### Calculated ionisation energy, electron affinity and minimum direct gap for a set of films that contain bromine

The table below gives the ionisation energy, electron affinity and minimum direct gap of 8 films that contain bromine, all calculated with PBEsol in VASP. Before these calculations, the structures were relaxed with PBE, a different method.

| crystal | crystal structure | film | ionisation energy (eV) | electron affinity (eV) | minimum direct gap (eV) |
|---|---|---|---|---|---|
| KBr(001) | rock salt | 10.1 Å | 5.90 | 1.7 | 4.23 |
| KBrO3(11-20) | R3m | 18.1 Å | 6.41 | 2.4 | 4.06 |
| Cs2BrCl(10-10) | R-3m | 5.9 Å | 5.39 | 1.4 | 3.96 |
| RbKIBr(110) | P4/mmm | 14.1 Å | 5.80 | 1.9 | 3.93 |
| Li5I3Br2(110) | – | 11 Å, Br at the surface | 5.31 | 2.0 | 3.27 |
| CsTlBrCl(110) | P4mm | 10.3 Å | 5.26 | 2.1 | 3.13 |
| Cd3Br2F4(111) | – | 10 Å, Br at the surface | 7.13 | 5.2 | 1.95 |
| CuAgBr2(11-20) | R3m | 8.4 Å | 5.27 | 4.3 | 0.96 |

As a tendency, a larger minimum direct gap goes with a smaller electron affinity. KBrO3(11-20) and RbKIBr(110) go against this. The minimum direct gap of KBrO3(11-20) is larger (4.06 eV against 3.93 eV), but its electron affinity is larger (2.4 eV against 1.9 eV). KBr(001) has the largest minimum direct gap in the table (4.23 eV). The smallest minimum direct gap belongs to CuAgBr2(11-20) (0.96 eV). For the 3 crystals that contain potassium, the minimum direct gap averages 4.07 eV. The remaining crystals average 2.65 eV.